Data on gap between filled and empty levels and substitution energy for magnesium-doped crystals that contain selenium

We report the calculated gap between filled and empty levels and substitution energy of 6 magnesium-doped crystals that contain selenium. All values come from PBEsol runs in GPAW.

```
crystal,crystal structure,defect,gap between filled and empty levels (eV),substitution energy (eV)
Cd2SeS,P3m1,"Mg-doped, cell of 36 atoms",0.591,-1.47
GeBiSbSe4,–,"Mg-doped, sheet, cell of 28 atoms",0.000,-2.00
GaCuSe2,I-42d,"Mg-doped, −1.6% biaxial strain in the (001) plane, cell of 32 atoms",0.000,-0.52
BiSbSe3,–,"Mg-doped, sheet, cell of 20 atoms",0.000,-1.05
Zn5HgSe3S3,P3m1,"Mg-doped, cell of 36 atoms",0.833,-0.95
Zn4SeS3,P-43m,"Mg-doped, cell of 32 atoms",1.834,-1.07
```

The 3 crystals that contain sulfur have a mean gap between filled and empty levels of 1.086 eV, the others one of 0.000 eV. The gap between filled and empty levels and the substitution energy show no clear relation in this table.

Defect energies are referenced to the pure elements as reservoirs for exchanged atoms, and all defects are neutral.